Calculations with PBEsol in Quantum ESPRESSO gave the band gaps of 8 crystals that contain oxygen, which are listed in the table. Mean atomic masses were taken from the chemical formulas, not from the calculations.

```
crystal	structure	mean atomic mass (u)	band gap (eV)
LaB3O6	C2/c	27	5.1
YSc2AlO6	R-3	30	4.4
KLaNbRuO6	F-43m	47	0.0
InFe2O4	R-3m	42	0.0
ScInB2O6	R-3	28	4.1
Ca6GeSnO2	P4/mmm	46	0.0
AlIn3Cu4O8	P2/m	47	0.5
LaCuPO	P4/nmm	62	0.0
```

Where the mean atomic mass was higher, the band gap was usually smaller. AlIn3Cu4O8 and InFe2O4 went against this tendency. AlIn3Cu4O8 had the higher mean atomic mass (47 u against 42 u), yet its band gap (0.5 eV) was larger than that of InFe2O4 (0.0 eV).